Crystals of space group P4/mmm that contain chlorine: band gaps

We use GPAW to calculate, with PBEsol, the band gaps of 9 crystals of space group P4/mmm that contain chlorine. The table collects the results. The mean atomic mass does not come from the calculations. It follows from the formula.

```
crystal    band gap (eV)  mean atomic mass (u)
Au4BrCl3            0.00                 121.8
CsSnIBrCl           0.00                  98.8
CsCdBr2Cl           0.90                  88.1
Sr2SbCl             0.00                  83.1
CsBr2Cl             1.67                  82.0
LaBi2ClO4           1.13                  82.0
RbBr2Cl             1.58                  70.2
KBr2Cl              1.48                  58.6
NaBr2Cl             1.04                  54.6
```

Each step down the group raises the band gap: NaBr2Cl 1.04 eV, KBr2Cl 1.48 eV, RbBr2Cl 1.58 eV, CsBr2Cl 1.67 eV. Where the mean atomic mass is higher, the band gap tends to be smaller. CsBr2Cl and NaBr2Cl break the tendency. The mean atomic mass is higher for CsBr2Cl (82.0 u, against 54.6 u), while the band gap is larger for CsBr2Cl (1.67 eV, against 1.04 eV). We cannot tell from such calculations whether every crystal here can be made. A few of them exist only on paper.